# Crystals of three elements: refractive index, static permittivity and band gap

Below are 8 crystals of three elements with their refractive index, static permittivity and band gap, each calculated with r2SCAN+D3(BJ) using the unnamed code.

| crystal | long-wavelength refractive index | static relative permittivity | band gap (eV) |
|---|---|---|---|
| LaGaO3 (R-3c) | 2.2 | 29 | 4.6 |
| Sr4CaO5 (I4/m) | 1.9 | 18 | 3.9 |
| BaCu2O2 (I4_1/amd) | 2.4 | 14 | 1.6 |
| SnSiO4 (Cmmm) | 1.9 | 12 | 3.1 |
| WSeS (P-3m1) | 3.4 | 11 | 1.0 |
| Zn3CdTe4 (Pm) | 2.8 | 10 | 1.6 |
| CuBS2 (I-42d) | 2.8 | 9 | 1.9 |
| KMgF3 (cubic perovskite) | 1.4 | 6 | 8.4 |

Crystals with a higher refractive index mostly have a smaller band gap. LaGaO3 runs against this: its refractive index is higher than that of SnSiO4 (2.2 against 1.9), but its band gap is larger (4.6 eV against 3.1 eV).